Computed formation energy, density and band gap for a set of crystals of space group P-4m2 that contain oxygen

Using VASP at the PBE level, we calculated the formation energy, density and band gap of 10 crystals of space group P-4m2 that contain oxygen. The results are tabulated below. Slightly larger volumes than measured are usual for PBE, and the densities are correspondingly a little too low.

| crystal | formation energy (eV/atom) | density (g/cm³) | band gap (eV) |
|---|---|---|---|
| TaBiO4 | -1.972 | 9.84 | 1.15 |
| Ta2MoSiO8 | -2.032 | 8.10 | 0.00 |
| HfMo2SnO8 | -2.061 | 8.01 | 0.00 |
| LaNbO4 | -2.831 | 6.38 | 1.38 |
| GeSnO4 | -1.360 | 6.31 | 0.60 |
| HfNbSi2O8 | -2.367 | 6.12 | 0.00 |
| HfWSi4Sn2O16 | -2.324 | 6.08 | 0.00 |
| YNbO4 | -2.964 | 5.81 | 1.69 |
| Zr2NbSiO8 | -2.691 | 5.46 | 0.00 |
| ScNbO4 | -2.961 | 5.15 | 1.89 |

Of the crystals listed, TaBiO4 has the highest density (9.84 g/cm³) and ScNbO4 the lowest (5.15 g/cm³). Sorting the table by formation energy shows the density generally increasing as well, with some exceptions. HfWSi4Sn2O16 and LaNbO4 go against this tendency. HfWSi4Sn2O16 has the higher formation energy (-2.324 eV/atom against -2.831 eV/atom), yet its density is lower (6.08 g/cm³ against 6.38 g/cm³). The 5 crystals that contain niobium have a mean density of 5.78 g/cm³, compared with 7.67 g/cm³ for the rest. A steady rise in the density is seen when a single element is taken down its group: ScNbO4 5.15 g/cm³, YNbO4 5.81 g/cm³, LaNbO4 6.38 g/cm³.